In the table, 6 crystals that contain thallium are given with their band gaps, which were obtained from evGW0@r2SCAN calculations in VASP 6.6.1. Prior to these calculations, the structures were relaxed with HSE06. Mean atomic masses are taken from the formulas and are not results of the calculations.

| crystal | structure | mean atomic mass (u) | band gap (eV) |
|---|---|---|---|
| TlCl | rock salt | 119.9 | 4.146 |
| TaTlF8 | Amm2 | 53.7 | 4.385 |
| TlSbF8 | Amm2 | 47.8 | 3.872 |
| NbTlF8 | Amm2 | 44.9 | 4.460 |
| NbTlO4 | P2/c | 60.2 | 3.685 |
| VTlF8 | Amm2 | 40.7 | 4.617 |

In general, the mean atomic mass is lower where the band gap is larger. This does not hold for every pair. TlCl has a larger band gap than TlSbF8 (4.146 eV against 3.872 eV), but a higher mean atomic mass (119.9 u against 47.8 u). Among the listed crystals, the band gap is largest for VTlF8, at 4.617 eV, and smallest for NbTlO4, at 3.685 eV. Down the group, the band gap is found to decrease at each step (VTlF8 4.617 eV, NbTlF8 4.460 eV, TaTlF8 4.385 eV).